Each row is one of 15 crystals that contain oxygen. The columns give effective electron mass, density and minimum direct gap. Every value was calculated with r2SCAN+rVV10, using VASP.

| crystal | electron mass (mₑ) | density (g/cm³) | minimum direct gap (eV) |
|---|---|---|---|
| MgGeO2 (P4/nmm) | 0.413 | 3.6 | 1.049 |
| SnO2 (rutile) | 0.216 | 6.9 | 1.774 |
| HfWO5 (I4mm) | 0.479 | 5.5 | 1.946 |
| CrMoO6 (Amm2) | 0.897 | 3.7 | 2.066 |
| MgPbO2 (P4/nmm) | 0.437 | 6.2 | 2.267 |
| Hf2GeSnO8 (Immm) | 0.365 | 8.1 | 2.708 |
| KNaTa2O6 (Amm2) | 0.417 | 6.9 | 2.842 |
| ZrTiPb2O6 (Fm-3m) | 0.772 | 8.3 | 2.896 |
| HfTiPb2O6 (Fm-3m) | 0.837 | 9.5 | 2.945 |
| AlInO3 (R3m) | 0.287 | 5.8 | 3.139 |
| LiInO2 (I4_1/amd) | 0.305 | 5.9 | 3.206 |
| Na2NbSbO6 (R-3) | 0.540 | 5.1 | 3.369 |
| K2Al2Sb2O7 (P-3m1) | 0.654 | 3.7 | 3.940 |
| Cs2Al2Sb2O7 (P-3m1) | 0.689 | 4.5 | 3.983 |
| KMgBO3 (P6_3/mmc) | 0.456 | 3.1 | 4.991 |

At the top of the minimum direct gap range is KMgBO3, with 4.991 eV. At the bottom is MgGeO2, with 1.049 eV. The effective electron mass and the minimum direct gap show no clear relation in this table. Compare MgGeO2 and KNaTa2O6. Their effective electron masses are 0.413 mₑ and 0.417 mₑ, nearly equal. Their minimum direct gaps are 1.049 eV and 2.842 eV, clearly apart.